The volume per atom and formation energy of crystals of space group Pmmm

Calculated with PBE in GPAW 26.7.0, the volume per atom and formation energy of 6 crystals of space group Pmmm are set out below. Unlike the other values, the mean atomic mass is fixed by the formula and was not calculated.

<table>
<tr><th>crystal</th><th>volume per atom (Å³)</th><th>formation energy (eV/atom)</th><th>mean atomic mass (u)</th></tr>
<tr><td>AuPd3Pt</td><td>15.9</td><td>−0.0310</td><td>142.3</td></tr>
<tr><td>Al3GaAu2</td><td>19.5</td><td>−0.1193</td><td>90.8</td></tr>
<tr><td>ZrTiNb2Si4</td><td>16.1</td><td>−0.4485</td><td>54.7</td></tr>
<tr><td>TiTa5C6</td><td>11.1</td><td>−0.7192</td><td>85.4</td></tr>
<tr><td>YSc2N3</td><td>12.6</td><td>−1.7835</td><td>36.8</td></tr>
<tr><td>HfTi2NbO8</td><td>11.6</td><td>−2.9552</td><td>41.3</td></tr>
</table>

There is a general tendency for a higher formation energy to be accompanied by a larger volume per atom. Compare AuPd3Pt with Al3GaAu2: the formation energy is −0.0310 eV/atom for AuPd3Pt and −0.1193 eV/atom for Al3GaAu2, so higher for AuPd3Pt, whereas the volume per atom of AuPd3Pt, 15.9 Å³, is smaller than that of Al3GaAu2, 19.5 Å³. Averaged over the 3 crystals that contain titanium, the volume per atom is 12.9 Å³. For the others the mean is 16.0 Å³. At 19.5 Å³, the volume per atom of Al3GaAu2 is the largest in the table. The volume per atom of TiTa5C6, at 11.1 Å³, is the smallest. As is usual for PBE, the volumes here are likely to be slightly too large, and the densities correspondingly slightly too low.